Density, volume per atom and density of states near the Fermi level of crystals that contain copper

Below are r2SCAN values of density, volume per atom and density of states near the Fermi level for 9 crystals that contain copper, obtained with VASP.

| crystal | structure | density (g/cm³) | volume per atom (Å³) | DOS within 0.2 eV of the Fermi level (states/eV per atom) |
|---|---|---|---|---|
| Co4NiCu2Pt | P2/m | 10.9 | 11.741 | 0.83 |
| AlCu2 | I4/mmm | 6.9 | 12.300 | 0.22 |
| Al4NiCuRhRu | Pmm2 | 7.0 | 12.822 | 0.43 |
| Cu7Ir | P-6m2 | 10.0 | 13.179 | 0.41 |
| Al4CoCu | C2/m | 4.8 | 13.297 | 0.30 |
| Al2CuPt | P4mm | 9.1 | 14.279 | 0.31 |
| AlCuGe | half-Heusler | 5.4 | 16.621 | 0.17 |
| Ba2CuCl2O2 | I4/mmm | 5.2 | 19.957 | 0.13 |
| In3Cu | Cu3Au type | 7.8 | 21.699 | 0.44 |

Where the density is higher, the density of states near the Fermi level is usually higher too. Cu7Ir and In3Cu run against this trend. The density of Cu7Ir is higher (10.0 g/cm³ against 7.8 g/cm³), but its density of states near the Fermi level is lower (0.41 states/eV per atom against 0.44 states/eV per atom). Al2CuPt likewise departs from the trend relative to Al4NiCuRhRu, combining a higher density (9.1 g/cm³ vs. 7.0 g/cm³) with a lower density of states near the Fermi level (0.31 states/eV per atom vs. 0.43 states/eV per atom). The density ranges from 4.8 g/cm³ for Al4CoCu to 10.9 g/cm³ for Co4NiCu2Pt.